In the table, 13 crystals that contain cadmium are listed together with their formation energy, band gap and mean nearest-neighbour distance, obtained from PBE calculations performed in VASP.

| crystal | structure | formation energy (eV/atom) | band gap (eV) | mean nearest-neighbour distance (Å) |
|---|---|---|---|---|
| ZnCd2Hg2Te5 | R3m | -0.3281 | 0.000 | 2.81 |
| Cd3HgO4 | Pm-3m | -0.7914 | 0.000 | 2.41 |
| TiCdPd2 | P4/mmm | -0.4995 | 0.000 | 2.75 |
| CdPt3 | Cu3Au type | -0.1650 | 0.000 | 2.86 |
| Cd2TeSe | Amm2 | -0.3719 | 0.000 | 2.77 |
| Li3Cd3Ag6Sn4 | Cm | -0.1358 | 0.000 | 2.96 |
| CdSnO2 | R3m | -0.9873 | 0.000 | 2.20 |
| Cd2Bi2O7 | C2/m | -0.8214 | 0.000 | 2.09 |
| MgCd | WC type | -0.0675 | 0.000 | 3.05 |
| ZnCdCu2O4 | P4/mmm | -0.6831 | 0.000 | 2.22 |
| Zn2CdHg3S6 | P3m1 | -0.4011 | 0.209 | 2.47 |
| Cd3HgS4 | Pm | -0.5043 | 0.622 | 2.57 |
| MgCd5Te5Se | Cm | -0.5549 | 0.811 | 2.77 |

- The formation energies range from -0.9873 eV/atom for CdSnO2 to -0.0675 eV/atom for MgCd.
- In general, the mean nearest-neighbour distance is larger where the formation energy is higher.
- A counterexample is Zn2CdHg3S6, whose formation energy (-0.4011 eV/atom) is higher than that of MgCd5Te5Se (-0.5549 eV/atom) but whose mean nearest-neighbour distance (2.47 Å) is smaller than the value for MgCd5Te5Se (2.77 Å).
- Separating the 4 crystals that contain oxygen from the others gives mean formation energies of -0.8208 eV/atom and -0.3365 eV/atom, respectively.